Computed minimum direct gap, density and mean nearest-neighbour distance for crystals that contain hafnium

The following table gives minimum direct gap, density and mean nearest-neighbour distance for 11 crystals that contain hafnium. The values were obtained with revTPSS, as implemented in VASP 6.6.1.

```
crystal,structure,minimum direct gap (eV),density (g/cm³),mean nearest-neighbour distance (Å)
HfSiO4,P6_3mc,5.2,3.2,1.68
HfO2,Pca2_1,4.6,10.5,2.06
HfO2,P2_1/c,4.2,10.2,2.08
ZrHfGe2O8,I-4,4.1,7.1,1.86
HfO2,P4_2/mnm,4.0,9.3,2.09
Hf3SnO8,P-43m,3.9,9.8,2.07
KScHf2O6,Amm2,3.8,6.5,2.10
KLaHf2O6,P4/mmm,3.7,7.6,2.21
Hf2GeSnO8,Immm,2.1,8.0,1.98
HfSn3O6,P4/mmm,1.8,7.7,2.20
HfC,zinc blende,0.2,10.0,2.17
```

As a tendency, the mean nearest-neighbour distance is smaller for the crystals with a larger minimum direct gap. The tendency fails for HfO2 (P4_2/mnm) and Hf2GeSnO8. Although HfO2 (P4_2/mnm) has the larger minimum direct gap, 4.0 eV against 2.1 eV, its mean nearest-neighbour distance of 2.09 Å is larger than the 1.98 Å of Hf2GeSnO8.